Table of maximum zone-centre phonon frequency without LO shift and c-axis product of resistivity and mean free path: crystals of space group P4/mmm

Below are maximum zone-centre phonon frequency without LO shift and c-axis product of resistivity and mean free path of 11 crystals of space group P4/mmm, all computed with PBEsol in the unnamed plane-wave code.

```
crystal,"max. phonon at Γ, no LO shift (cm⁻¹)",c-axis product of resistivity and mean free path (×10⁻¹⁶ Ω m²)
Al2CuPt3,330.4,26.50
In2CuIr,199.6,14.30
HfVGe2,281.3,12.04
TaCo2Rh,258.7,9.30
GaInAg2,153.1,8.92
In5Ag,116.2,8.52
TiTa2Al,299.1,7.28
Pt4SiGe,391.8,6.63
NiIr3,253.5,5.64
Ti2TaMo3,259.8,5.35
Nb3W,243.5,5.18
```

The c-axis product of resistivity and mean free path is largest for Al2CuPt3, at 26.50 ×10⁻¹⁶ Ω m², and smallest for Nb3W, at 5.18 ×10⁻¹⁶ Ω m². In this table, c-axis product of resistivity and mean free path and maximum zone-centre phonon frequency without LO shift show no clear relation.